Calculated surface energy and mean nearest-neighbour distance for films that contain oxygen

The table lists the surface energy and mean nearest-neighbour distance of 17 films that contain oxygen, all calculated with SevenNet-l3i5 in SevenNet 0.13.0.

```
crystal         crystal structure    film  surface energy (J/m²)  mean nearest-neighbour distance (Å)
NiWO4(001)                   P2/c   5.0 Å                   1.09                                 1.83
Ca3CdO4(110)               P4/mmm   7.1 Å                   0.61                                 2.37
MgBe3O4(11-20)               P3m1   7.2 Å                   0.54                                 1.64
Th2CeO6(001)                 Immm  17.5 Å                   1.16                                 2.35
TiSiN2O(010)                   Cc   5.8 Å                   1.45                                 1.69
La2S2O(010)                  Pnma   4.1 Å                   0.57                                 2.50
ZrO2(001)                P4_2/mnm   9.7 Å                   1.46                                 2.00
Ti2O3(001)                   Pnma   8.2 Å                   1.45                                 1.95
LiNbO2(11-20)            P6_3/mmc   5.8 Å                   1.78                                 2.00
Mg4ZnO5(110)                 I4/m   4.7 Å                   1.60                                 2.02
LaO(110)                rock salt   9.0 Å                   0.82                                 2.49
Ba2CaMoO6(110)              Fm-3m   8.9 Å                   0.86                                 2.15
TaNbO5(010)                    Cm   7.7 Å                   0.64                                 1.88
Sc6In2O(111)                Fm-3m  15.4 Å                   0.90                                 2.43
Bi4PClO4(010)                C2/m   3.9 Å                   0.33                                 2.27
LiNbO3(11-20)                 R3c   5.1 Å                   0.75                                 1.88
TiVO4(100)                  I-4m2   3.7 Å                   0.45                                 1.83
```

Sorting the crystals by surface energy leaves their mean nearest-neighbour distance without any recognisable pattern.